For 6 crystals of space group P-31m that contain oxygen, the band gap, net spin moment per atom, density and lattice parameter a were calculated at the PBEsol level in the unnamed code. The results are tabulated below.

| crystal | band gap (eV) | net moment per atom (μB) | density (g/cm³) | a (Å) |
|---|---|---|---|---|
| NiSb2O6 | 0.7 | 0.222 | 6.50 | 5.181 |
| CoAs2O6 | 0.3 | 0.333 | 5.73 | 4.798 |
| CaIr2O6 | 0.0 | 0.219 | 7.58 | 5.238 |
| CaCo2O6 | 0.0 | 0.444 | 4.22 | 4.813 |
| Mn2ZnO6 | 0.0 | 0.444 | 5.27 | 4.784 |
| CaRh2O6 | 0.0 | 0.212 | 5.11 | 5.160 |

A larger net spin moment per atom mostly went together with a smaller lattice parameter a. Against the tendency, NiSb2O6 shows a larger net spin moment per atom than CaRh2O6 (0.222 μB vs. 0.212 μB), while its lattice parameter a is larger (5.181 Å vs. 5.160 Å). In the series CaCo2O6 4.813 Å, CaRh2O6 5.160 Å, CaIr2O6 5.238 Å, where one element moved down a group, the lattice parameter a rose at each step.